Computed density, mean nearest-neighbour distance and Young's modulus of selected crystals of space group Cm

Listed here are 10 crystals of space group Cm with their density, mean nearest-neighbour distance and Young's modulus. I obtained every value from SevenNet-l3i5 calculations run in SevenNet 0.13.0.

\begin{tabular}{lrrr}
\hline
crystal & density (g/cm³) & mean nearest-neighbour distance (Å) & Young's modulus (GPa) \\
\hline
NbW4MoC6 & 12.91 & 2.190 & 437.94 \\
Bi5SbAs6 & 7.45 & 2.719 & 24.53 \\
ZnHgS2 & 5.84 & 2.438 & 50.93 \\
MgZnCd4O6 & 5.74 & 2.075 & 71.07 \\
AlGa2InSb3As & 5.03 & 2.620 & 47.41 \\
MgZn2CdTe4 & 4.98 & 2.723 & 41.05 \\
AlGa2In2As5 & 4.92 & 2.524 & 68.99 \\
AlGa2In2As3P2 & 4.61 & 2.464 & 81.50 \\
Ti7NiSi8 & 4.37 & 2.453 & 163.54 \\
Si4Ge5Sn & 4.26 & 2.443 & 84.92 \\
\hline
\end{tabular}

On the whole, the mean nearest-neighbour distance falls as the Young's modulus rises, though not for every pair. AlGa2In2As3P2 and ZnHgS2 go against this: AlGa2In2As3P2 has the higher Young's modulus of the two (81.50 GPa against 50.93 GPa), yet its mean nearest-neighbour distance is larger (2.464 Å against 2.438 Å).

These results say nothing about whether each crystal can actually be made. Some of them exist only on paper.